Longitudinal speed of sound and band gap computed for crystals that contain sodium

Below you will find 10 crystals that contain sodium, each with its longitudinal speed of sound and band gap as calculated in SIESTA 5.4.2 with AM05.

```
crystal             longitudinal speed of sound (km/s)  band gap (eV)
NaIn3 (Cu3Au type)                                2.82           0.00
NaSn3 (Cu3Au type)                                3.02           0.00
NaPb3 (Cu3Au type)                                2.28           0.00
NaHg3 (Cu3Au type)                                2.82           0.00
NaCd3 (Cu3Au type)                                2.96           0.00
NaLiHgTe2 (P-4m2)                                 2.98           0.46
Na2NiO2 (I4/mmm)                                  4.21           0.70
RbNa3F4 (Pm-3m)                                   4.86           4.84
Rb3NaF4 (Pm-3m)                                   3.64           5.21
Na3Li2Cl5 (C2/m)                                  4.69           5.38
```

As a rough guide, the crystals whose band gap is larger are mostly also the ones whose longitudinal speed of sound is higher. An example that does not fit is NaLiHgTe2, whose band gap of 0.46 eV is larger than the 0.00 eV of NaSn3, while its longitudinal speed of sound, at 2.98 km/s, is lower than the 3.02 km/s of NaSn3.